## Table of band gaps for crystals that contain arsenic

The table lists the band gaps of 6 crystals that contain arsenic, as calculated with BLYP in Quantum ESPRESSO. The crystal structures had previously been relaxed with PBE. The column of mean atomic mass is taken from the formulae and does not depend on the calculations.

| crystal | structure | mean atomic mass (u) | band gap (eV) |
|---|---|---|---|
| CoAgAs4 | P2_1/c | 77.7 | 0.000 |
| In4SbAsP2 | R3m | 89.7 | 0.000 |
| NaLiAs2F12 | R-3m | 25.5 | 4.761 |
| Al2SbAs | P-4m2 | 62.7 | 0.828 |
| ZrAs2S6 | P4_2/m | 48.2 | 0.800 |
| Li3AlMo2As2O14 | P-1 | 27.9 | 2.839 |

In most cases, the mean atomic mass is lower where the band gap is larger. The tendency is not followed by Al2SbAs and ZrAs2S6. Although the band gap of Al2SbAs is larger (0.828 eV against 0.800 eV), its mean atomic mass is higher than that of ZrAs2S6 (62.7 u against 48.2 u).